## Bulk modulus, longitudinal speed of sound and elastic constant C11 for a set of crystals of space group F-43m

Please find below the bulk modulus, longitudinal speed of sound and elastic constant C11 of 8 crystals of space group F-43m, which I calculated with MACE-MPA-0 in MACE 0.3.16.

```
crystal      bulk modulus (GPa)  longitudinal speed of sound (km/s)  C11 (GPa)
Be4TeS7                   47.17                                5.39         71
Ta4InTe4Se4               53.38                                3.09         72
LiMgPdSn                  71.55                                4.33         91
SiGeO4                   128.16                                8.81        158
TiAlCuRh                 165.91                                5.66        185
MnAlFeNi                 157.16                                6.16        200
TiAlCo4                  193.30                                6.39        269
KBaZrNbO6                154.99                                7.22        301
```

The elastic constant C11 and the bulk modulus tend to rise together: crystals with a higher elastic constant C11 mostly show a higher bulk modulus. For KBaZrNbO6 and TiAlCuRh the tendency is reversed. The elastic constant C11 is 301 GPa for KBaZrNbO6 and 185 GPa for TiAlCuRh, while the bulk modulus is 154.99 GPa and 165.91 GPa, so that the bulk modulus of KBaZrNbO6 is lower despite its higher elastic constant C11. The elastic constant C11 is highest for KBaZrNbO6 and lowest for Be4TeS7, at 301 GPa and 71 GPa.